## Crystals that contain zinc, band gaps from calculation

For 10 crystals that contain zinc, band gaps were computed at the RPBE level using GPAW and are summarized in the table. All structures had been relaxed with r2SCAN prior to these calculations. The mean atomic masses listed are formula-based values, not calculation results. Band gaps calculated with RPBE are typically smaller than measured values.

| crystal | structure | mean atomic mass (u) | band gap (eV) |
|---|---|---|---|
| ZnSnSb2 | I-42d | 107 | 0.00 |
| ZnHgSe2 | P3m1 | 106 | 0.00 |
| ZnSnTeSe | Pm | 98 | 0.00 |
| SrZn2Sb2 | P-3m1 | 92 | 0.00 |
| ZnCdHgTe3 | Cm | 127 | 0.42 |
| ZnHgSnTe3 | Cm | 128 | 0.79 |
| MgZnHgTe3 | Cm | 112 | 0.98 |
| ZnBeHgTe3 | Cm | 110 | 1.07 |
| Zn2Cd3HgS6 | Cm | 72 | 1.11 |
| Zn2SiGeP4 | Pc | 44 | 1.17 |

Mean atomic mass varies independently of band gap across the listed crystals, as far as the table shows.